Calculated elastic constant C11, bulk modulus, elastic constant C33 and elastic constant C13 of crystals that contain zirconium

Here we report calculated elastic constant C11, bulk modulus, elastic constant C33 and elastic constant C13 for 12 crystals that contain zirconium. All values come from rVV10 calculations run in the unnamed code.

```
crystal           C11 (GPa)  bulk modulus (GPa)  C33 (GPa)  C13 (GPa)
Zr2Te3Se (P3m1)          82               33.42       39.5         15
ZrWTe2S2 (P-6m2)         80               43.11       54.1         16
Zr2TeSe2S (P3m1)         93               34.88       32.9         16
ZrN (rock salt)         430              241.72      515.1        103
ZrPt3S8 (P-3m1)         135               44.68       35.8         25
ZrTeSe (P6_3mc)          89               33.50       36.6         14
ZrSn3Se8 (P-3m1)         96               34.44       34.9         17
Zr4Te7Se (P3m1)          79               33.11       41.9         14
ZrNb3S8 (P-3m1)         149               46.15       53.9         14
ZrTeSe (P-3m1)           85               31.84       42.5         13
Zr3TiTe8 (R-3m)          66               28.04       38.1         14
Zr2Te3Se (P-3m1)         73               29.37       40.7         14
```

Comparing the elastic constant C33 with the bulk modulus, no clear trend emerges across these crystals.